### Crystals that contain vanadium: calculated net spin moments per atom

I ran HSE06 calculations in the unnamed plane-wave code for 9 crystals that contain vanadium, and the table below gives the net spin moments per atom that came out of them. The geometries come from an earlier relaxation with PBEsol, not from these calculations. The mean atomic mass follows from the formula of each crystal and is not one of the calculated results.

```
crystal   structure  net moment per atom (μB)  mean atomic mass (u)
NbVO4        I4_1md                      0.33                 34.64
VAg4           C2/m                      0.00                 96.48
Ti3VO8       P6_3mc                      0.08                 26.88
VAl2BiO6         R3                      0.20                 40.99
Sr3VO4        Pm-3m                      0.00                 47.22
Nb4VN5       I4/mmm                      0.20                 49.26
VMnO3           R3c                      0.00                 30.78
Ba2VCoO6       Pmm2                      0.30                 48.05
TiV2CN2       P-6m2                      0.35                 31.63
```

For Sr3VO4 and Ba2VCoO6 the mean atomic mass is nearly the same, 47.22 u against 48.05 u, whereas the net spin moment per atom differs markedly, 0.00 μB against 0.30 μB. As far as this table goes, the net spin moment per atom shows no clear dependence on the mean atomic mass.

It is worth remembering that some of these crystals exist only on paper, and calculations of this kind don't show whether all of them can be made.